Density and volume per atom across a set of crystals of space group Cm

The table below lists the density and volume per atom of 9 crystals of space group Cm. All values were calculated with PBEsol in GPAW 26.7.0.

```
crystal,density (g/cm³),volume per atom (Å³)
Zn2BeHg3S6,6.1,21.31
MgZn2CdO4,5.4,12.82
SiGe8Sn,5.1,23.66
Si3GeSn6,5.1,28.45
Mg2Zn3CdO6,5.0,12.45
Cs2IBrO6,4.8,19.70
CuAgGeS3,4.8,19.80
Si5Ge5SnC,4.3,20.27
Ca2Si2AsP2Cl3,2.6,23.97
```

Among these crystals, the density is highest for Zn2BeHg3S6, where it reaches 6.1 g/cm³. It is lowest for Ca2Si2AsP2Cl3, at 2.6 g/cm³. In this table, the volume per atom and the density do not seem to be related in any clear way. Let us recall how density is found. We take the mean atomic mass in u, divide it by the volume per atom in Å³, and multiply by 1.6605. The result is the density in g/cm³. For SiGe8Sn the volume per atom is 23.66 Å³, and for Ca2Si2AsP2Cl3 it is 23.97 Å³, which is very close. The density of the two is not close at all: 5.1 g/cm³ compared with 2.6 g/cm³. Taking the mean density over the 3 crystals that contain zinc gives 5.5 g/cm³. For the remaining crystals, the mean is 4.5 g/cm³.